For 10 films that contain oxygen, the ionisation energy, electron affinity and band gap come from calculations with LDA in CP2K. The table collects them. The crystal structures were relaxed beforehand with another method, r2SCAN.

```
crystal           crystal structure    film  ionisation energy (eV)  electron affinity (eV)  band gap (eV)
La2SO2(10-11)                 P-3m1   6.2 Å                   5.003                    1.99           3.02
MgO(10-10)                 wurtzite  14.3 Å                   5.524                    2.90           2.63
Al2O3(11-20)                    R3m   4.5 Å                   6.554                    3.73           2.82
MgZnO2(010)                      Cm   4.9 Å                   5.848                    3.85           2.00
TiO2(001)                      C2/m   6.3 Å                   7.219                    4.81           2.41
AlInO3(11-20)                   R3m   8.1 Å                   6.772                    5.32           1.46
TiGeO4(100)                 P-42_1m   4.6 Å                   8.393                    5.51           2.88
ZnSnO3(0001)                    R-3  18.7 Å                   7.217                    5.61           1.61
La2ZnNiO6(11-20)                R-3  11.0 Å                   6.367                    5.88           0.49
V2O5(010)                      Pmmn  17.4 Å                   6.894                    6.01           0.88
```

The band gap is largest for La2SO2(10-11) (3.02 eV) and smallest for La2ZnNiO6(11-20) (0.49 eV). The band gap and the electron affinity tend to move in opposite directions. A larger band gap usually comes with a smaller electron affinity. Compare TiGeO4(100) with MgZnO2(010). The band gap is 2.88 eV for TiGeO4(100) and 2.00 eV for MgZnO2(010). The electron affinity is 5.51 eV for TiGeO4(100) and 3.85 eV for MgZnO2(010), so it is larger for the crystal with the larger band gap. Of the crystals in the table, 3 contain zinc. They average 1.37 eV in band gap. The remaining crystals average 2.30 eV.